# Calculated formation energy and volume per atom for crystals that contain mercury

Calculated formation energy and volume per atom for 10 crystals that contain mercury (r2SCAN, VASP).

| crystal | structure | formation energy (eV/atom) | volume per atom (Å³) |
|---|---|---|---|
| Mg4ZnHgO6 | P-3m1 | −2.280 | 10.160 |
| RbHgBr3 | cubic perovskite | −1.212 | 34.693 |
| Zn3CdHg2S6 | Cm | −0.651 | 22.559 |
| Cd3HgSe4 | Pc | −0.620 | 29.130 |
| Zn5HgTe6 | P3m1 | −0.492 | 29.647 |
| Zn4HgTe5 | I-4 | −0.490 | 29.778 |
| CdHgSeS | P3m1 | −0.475 | 27.548 |
| HgPbSe | P4/nmm | −0.417 | 29.104 |
| Cu2HgSiSe4 | I-42m | −0.355 | 22.553 |
| HgPbTeS | R3m | −0.313 | 32.596 |

In this table the formation energy and the volume per atom show no clear relation.